Formation energy and effective hole mass of crystals that contain cadmium

This table holds formation energy and effective hole mass for 19 crystals that contain cadmium, all calculated in the unnamed code at the r2SCAN level.

| crystal | formation energy (eV/atom) | hole mass (mₑ) |
|---|---|---|
| Mg2CdHg2Te5 (C222_1) | -0.607 | 0.229 |
| Mg3ZnCd2Te6 (P31m) | -0.807 | 0.345 |
| Cd3P2 (Ia-3) | -0.137 | 0.119 |
| Cd4PbS5 (C2/m) | -0.730 | 0.496 |
| CdPbSe2 (R-3m) | -0.663 | 0.404 |
| Zn3CdO4 (R3m) | -1.474 | 0.415 |
| MgCd3HgSe5 (Cm) | -0.797 | 0.248 |
| ZnCdHg4S6 (Cm) | -0.447 | 0.159 |
| ScInCdO4 (R3m) | -2.309 | 2.175 |
| Mg2BeCd2Te5 (R3m) | -0.686 | 0.339 |
| ZnBe2CdTe4 (Cm) | -0.480 | 0.306 |
| Mg2ZnCdS4 (Pm) | -1.278 | 0.612 |
| Cd3SeS2 (Imm2) | -0.801 | 0.325 |
| MgZn2CdTe4 (P-4m2) | -0.672 | 0.281 |
| GaCd2AgS4 (I-42m) | -0.740 | 0.549 |
| Zn2CdHgSe4 (R3m) | -0.646 | 0.196 |
| MnCd3Se4 (Pmm2) | -0.808 | 0.350 |
| Zn4Cd2Se3S3 (Cm) | -0.847 | 0.342 |
| Al4CdAs4Se (R3m) | -0.648 | 0.305 |

The table shows formation energy falling as effective hole mass rises. Crystals with a larger effective hole mass mostly have a lower formation energy. Cd4PbS5 and Zn4Cd2Se3S3 break the pattern. Effective hole mass: 0.496 mₑ for Cd4PbS5, 0.342 mₑ for Zn4Cd2Se3S3. Formation energy: -0.730 eV/atom for Cd4PbS5, -0.847 eV/atom for Zn4Cd2Se3S3, so the formation energy of Cd4PbS5 is higher. Formation energy is highest for Cd3P2, at -0.137 eV/atom, and lowest for ScInCdO4, at -2.309 eV/atom.